## Computed maximum shift of a host atom and maximum atomic spin moment of lithium vacancies

Calculations with PBEsol in VASP give the maximum shift of a host atom and maximum atomic spin moment of 6 lithium vacancies. The table collects the results.

| crystal | crystal structure | defect | max. shift of a host atom (Å) | max. spin moment of an atom (μB) |
|---|---|---|---|---|
| Li3Al2GaO6 | C2/m | Li vacancy (site 1 of 2), cell of 35 atoms | 0.07 | 0.097 |
| Li2TaSbO6 | R3 | Li vacancy (site 1 of 2), cell of 39 atoms | 0.09 | 0.060 |
| Li2NbBiO6 | R-3 | Li vacancy, cell of 39 atoms | 0.11 | 0.123 |
| LiNbF6 | R-3 | Li vacancy, cell of 31 atoms | 0.14 | 0.084 |
| LiFeF3 | P2_13 | Li vacancy, cell of 39 atoms | 0.22 | 3.769 |
| Li3N | P6/mmm | Li vacancy (6-fold site), cell of 31 atoms | 0.53 | 0.265 |

Crystals with a larger maximum shift of a host atom tend to have a larger maximum atomic spin moment as well. The rule is not strict. The Li vacancy in Li2TaSbO6 is an exception. Its maximum shift of a host atom is larger than that of the Li vacancy in Li3Al2GaO6 (0.09 Å against 0.07 Å). Yet its maximum atomic spin moment, 0.060 μB, is smaller than that of the Li vacancy in Li3Al2GaO6, 0.097 μB.

Among these crystals, the maximum shift of a host atom of the Li vacancy in Li3N is largest, namely 0.53 Å. That of the Li vacancy in Li3Al2GaO6 is smallest, namely 0.07 Å. The mean maximum shift of a host atom is 0.09 Å among the 3 crystals that contain oxygen. It is 0.30 Å among all other entries.